The table below gives minimum direct gap and electron affinity for 7 single layers, all calculated with r2SCAN using GPAW.

| crystal | minimum direct gap (eV) | electron affinity (eV) |
|---|---|---|
| GaSBr | 1.9 | 4.83 |
| Hf2TiSe6 | 0.4 | 5.34 |
| CaH2O2 | 4.5 | 0.75 |
| Zr3Te2Se3S | 0.4 | 4.92 |
| SnPHO3 | 4.7 | 1.80 |
| HgGeBr6 | 1.8 | 5.39 |
| CrCl3 | 2.7 | 4.88 |

Zr3Te2Se3S and CrCl3 are close in electron affinity, at 4.92 eV and 4.88 eV, yet their minimum direct gaps are 0.4 eV and 2.7 eV. Crystals with a larger electron affinity mostly have a smaller minimum direct gap, though not in every case. One exception is HgGeBr6: its electron affinity is larger than that of Zr3Te2Se3S (5.39 eV against 4.92 eV), yet its minimum direct gap is larger (1.8 eV against 0.4 eV).